For 13 crystals that contain indium, volume per atom and density were computed using PBE+D3 in VASP, and the results are collected below.

```json
[
  {"crystal": "InAlSb2 (P-4m2)", "volume per atom (Å³)": 32.4, "density (g/cm³)": 4.9},
  {"crystal": "InCuO2 (P6_3/mmc)", "volume per atom (Å³)": 14.1, "density (g/cm³)": 6.2},
  {"crystal": "Ga3InTe4 (P3m1)", "volume per atom (Å³)": 32.4, "density (g/cm³)": 5.3},
  {"crystal": "AlInP2 (P-4m2)", "volume per atom (Å³)": 23.0, "density (g/cm³)": 3.7},
  {"crystal": "InAu (P4/mmm)", "volume per atom (Å³)": 20.8, "density (g/cm³)": 12.5},
  {"crystal": "GaInAs2 (P-4m2)", "volume per atom (Å³)": 26.0, "density (g/cm³)": 5.3},
  {"crystal": "GaInSb2 (P-4m2)", "volume per atom (Å³)": 32.4, "density (g/cm³)": 5.5},
  {"crystal": "AlIn2SbN2 (Imm2)", "volume per atom (Å³)": 19.1, "density (g/cm³)": 5.9},
  {"crystal": "AlInO3 (R3c)", "volume per atom (Å³)": 10.4, "density (g/cm³)": 6.1},
  {"crystal": "NaInSe2 (R-3m)", "volume per atom (Å³)": 23.9, "density (g/cm³)": 5.1},
  {"crystal": "InN (zinc blende)", "volume per atom (Å³)": 15.8, "density (g/cm³)": 6.8},
  {"crystal": "LiInTe2 (I-42d)", "volume per atom (Å³)": 32.4, "density (g/cm³)": 4.8},
  {"crystal": "GaInN2 (R-3m)", "volume per atom (Å³)": 11.2, "density (g/cm³)": 7.9}
]
```

In general, the density falls as the volume per atom rises, with a few departures. Not every pair fits. Ga3InTe4 has 32.4 Å³ for the volume per atom and AlInP2 has 23.0 Å³, but the density of Ga3InTe4 (5.3 g/cm³) is higher than that of AlInP2 (3.7 g/cm³). Heavier atoms on average (104 u against 51 u) make Ga3InTe4 denser than AlInP2, even though each atom in Ga3InTe4 takes up more room. That follows from density being mean atomic mass divided by volume per atom. InAu is a further exception: its volume per atom of 20.8 Å³ is larger than the 10.4 Å³ of AlInO3, yet its density, 12.5 g/cm³, is higher than that of AlInO3 (6.1 g/cm³). Density is mean atomic mass over volume per atom. For InAu the volume per atom is larger, but the mean atomic mass is 156 u against 38 u for AlInO3. This heavier mass makes InAu the denser crystal. The density ranges from 3.7 g/cm³ for AlInP2 to 12.5 g/cm³ for InAu.